**Maximum gap near the Fermi level and maximum shift of a host atom of point defects in crystals that contain iodine**

I calculated the maximum gap near the Fermi level and maximum shift of a host atom of 8 point defects in crystals that contain iodine with PBE+D3(BJ), using Quantum ESPRESSO, and collect the results in the table below.

| crystal | crystal structure | defect | max. gap near the Fermi level (eV) | max. shift of a host atom (Å) |
|---|---|---|---|---|
| Pb2I3Br | P3m1 | Br vacancy, cell of 23 atoms | 1.558 | 0.3 |
| BiI | C2/m | I vacancy (site 1 of 2), cell of 23 atoms | 0.559 | 0.5 |
| PbI2 | P6_3mc | Pb vacancy (site 1 of 2), cell of 35 atoms | 2.108 | 0.2 |
| CdPbI4 | P3m1 | Cd-on-Pb antisite, cell of 24 atoms | 1.942 | 0.2 |
| ZnI2O6 | P3 | I vacancy (site 2 of 2), cell of 26 atoms | 1.571 | 0.8 |
| Pb2I3Cl | P3m1 | H interstitial, cell of 37 atoms | 1.774 | 0.3 |
| CdHg3I8 | P-42m | I vacancy (next to 2 Hg), cell of 23 atoms | 1.095 | 0.5 |
| SnPbI2Br2 | R3m | Br-on-I antisite (next to 3 Sn), cell of 24 atoms | 2.060 | 0.1 |

The maximum gap near the Fermi level and the maximum shift of a host atom broadly run against each other in this table. A larger maximum gap near the Fermi level usually comes with a smaller maximum shift of a host atom. The trend breaks down for the I vacancy in ZnI2O6 relative to the I vacancy in BiI. Its maximum gap near the Fermi level is larger, at 1.571 eV against 0.559 eV, but its maximum shift of a host atom is larger, at 0.8 Å against 0.5 Å.